Values of maximum atomic spin moment and gap between filled and empty levels for point defects in crystals that contain bismuth

Each row of the table is one of 10 point defects in crystals that contain bismuth. The columns hold maximum atomic spin moment and gap between filled and empty levels, and these were computed in VASP 6.6.1 with HSE06. Before these calculations, each structure had been relaxed with PBEsol.

```
crystal,crystal structure,defect,max. spin moment of an atom (μB),gap between filled and empty levels (eV)
Bi2SO2,I4/mmm,"Bi vacancy, cell of 24 atoms",0.4,0.00
LaFeBi2O6,R3,"Fe-on-Bi antisite (site 1 of 2), cell of 30 atoms",4.2,2.20
Bi2Se3,–,"8.33% Sb, sheet",0.2,0.00
InBiBr6,–,"Bi vacancy, sheet, cell of 31 atoms",0.4,2.18
Al8BiAs7,Pmm2,"Al-on-As antisite (site 3 of 5), cell of 32 atoms",0.0,0.00
GeBiSbSe4,–,"Mg-doped, sheet, cell of 28 atoms",0.1,0.00
MnBi2Se4,C2/m,"Se vacancy (site 3 of 4), cell of 27 atoms",4.4,0.87
Ba2TaBiO6,R-3,"Ag-doped, cell of 30 atoms",0.1,0.00
Bi2Te3,–,"7.14% Si, sheet",0.2,0.47
BiSbTe2Se,–,"Si-doped, sheet, cell of 20 atoms",0.2,0.25
```

On the whole, a larger maximum atomic spin moment goes with a larger gap between filled and empty levels in this table. A few crystals may not follow this. The tendency does not hold everywhere. Take the Bi vacancy in Bi2SO2 and Bi2Te3 with 7.14% Si. The maximum atomic spin moment of the Bi vacancy in Bi2SO2 is 0.4 μB and that of Bi2Te3 with 7.14% Si is 0.2 μB, so the Bi vacancy in Bi2SO2 has the larger maximum atomic spin moment. Even so, the gap between filled and empty levels of the Bi vacancy in Bi2SO2 is smaller than that of Bi2Te3 with 7.14% Si, 0.00 eV compared with 0.47 eV.